We look at 10 crystals of space group R-3m. Their volume per atom and density were calculated with PET-OMat-S+D3(BJ). The code was UPET. The mean atomic mass does not depend on the method. It follows from the formula.

| crystal | mean atomic mass (u) | volume per atom (Å³) | density (g/cm³) |
|---|---|---|---|
| B6P | 13.7 | 8.6 | 2.653 |
| Sc3In2N5 | 43.5 | 11.8 | 6.107 |
| NaNbN2 | 36.0 | 11.8 | 5.044 |
| ScInCu2O4 | 43.9 | 13.3 | 5.470 |
| HfIN | 106.5 | 20.3 | 8.723 |
| ZnCl2 | 45.4 | 21.3 | 3.546 |
| CdCl2 | 61.1 | 25.2 | 4.025 |
| PbBi6Se10 | 132.4 | 28.3 | 7.758 |
| CdBr2 | 90.7 | 29.2 | 5.160 |
| CdI2 | 122.1 | 35.7 | 5.674 |

CdI2 has the largest volume per atom, at 35.7 Å³. B6P has the smallest, at 8.6 Å³. Sort the crystals by mean atomic mass. The volume per atom then mostly rises along the list. So a higher mean atomic mass tends to go with a larger volume per atom. The tendency does not hold for HfIN and CdCl2. The mean atomic mass is 106.5 u for HfIN and 61.1 u for CdCl2. The volume per atom is 20.3 Å³ for HfIN and 25.2 Å³ for CdCl2, so smaller for HfIN. Consider the 3 crystals that contain cadmium. On average their volume per atom is 30.0 Å³. The remaining crystals average 16.5 Å³.